Calculations with PBE in ABINIT give the elastic constant C44 and band gap of the 9 crystals that contain hafnium shown in the table.

```
crystal       structure  C44 (GPa)  band gap (eV)
Cs2HfCl6          Fm-3m        4.7           4.26
Rb2HfCl6          Fm-3m        5.9           4.19
K2HfCl6           Fm-3m        6.7           4.12
HfTiPb2O6         Fm-3m       61.8           2.48
HfAl3        Cu3Au type       70.5           0.00
Sr2ZrHfO6        P4/mmm       77.2           3.50
HfNiGe     half-Heusler       85.2           0.56
Ba2ZrHfO6        P4/mmm       89.0           3.31
HfN           rock salt      117.2           0.00
```

HfN has the highest elastic constant C44 in the table, at 117.2 GPa, and Cs2HfCl6 the lowest, at 4.7 GPa. Crystals with a higher elastic constant C44 generally have a smaller band gap. The tendency does not hold for Ba2ZrHfO6 and HfAl3: the elastic constant C44 of Ba2ZrHfO6 is higher (89.0 GPa against 70.5 GPa), while its band gap is larger (3.31 eV against 0.00 eV). The mean elastic constant C44 is 5.8 GPa for the 3 crystals that contain chlorine and 83.5 GPa for the remainder.